Films with (110) faces: electron affinity, mean nearest-neighbour distance, minimum direct gap and ionisation energy

The table below gives electron affinity, mean nearest-neighbour distance, minimum direct gap and ionisation energy for 11 films with (110) faces, all calculated with PBEsol using VASP.

| crystal | crystal structure | film | electron affinity (eV) | mean nearest-neighbour distance (Å) | minimum direct gap (eV) | ionisation energy (eV) |
|---|---|---|---|---|---|---|
| Li2SiO3(110) | Cmc2_1 | 4.7 Å | 1.73 | 1.69 | 3.94 | 5.670 |
| CaV2O6(110) | C2/m | 10.3 Å | 4.83 | 1.76 | 2.57 | 7.390 |
| Li2GeO3(110) | Cmc2_1 | 4.8 Å | 2.50 | 1.77 | 3.44 | 5.945 |
| GaN(110) | zinc blende | 6.4 Å | 4.20 | 1.88 | 1.79 | 5.847 |
| Al2GaN3(110) | – | 9 Å, Ga at the surface | 4.23 | 1.98 | 0.37 | 4.596 |
| MgO(110) | rock salt | 6.0 Å | 2.76 | 2.00 | 1.98 | 4.744 |
| InP(110) | zinc blende | 4.2 Å | 3.68 | 2.48 | 1.86 | 5.385 |
| LaNiBi(110) | half-Heusler | 4.7 Å | 2.69 | 2.51 | 0.59 | 3.282 |
| InAgSe2(110) | I-42d | 6.4 Å | 4.38 | 2.55 | 1.35 | 5.633 |
| HgSe(110) | zinc blende | 6.6 Å | 4.61 | 2.61 | 0.66 | 5.271 |
| Pb4Se3S(110) | P4/mmm | 6.0 Å | 3.15 | 2.75 | 1.23 | 4.378 |

Of all entries, Pb4Se3S(110) has the largest mean nearest-neighbour distance, at 2.75 Å, and Li2SiO3(110) has the smallest, at 1.69 Å. Where the mean nearest-neighbour distance is larger, the minimum direct gap is usually smaller.

InAgSe2(110) does not fit the trend. Compared with Al2GaN3(110), its mean nearest-neighbour distance is larger (2.55 Å against 1.98 Å), while its minimum direct gap is larger (1.35 eV against 0.37 eV). The mean nearest-neighbour distance hardly separates Al2GaN3(110) (1.98 Å) from MgO(110) (2.00 Å). The minimum direct gap does: 0.37 eV against 1.98 eV.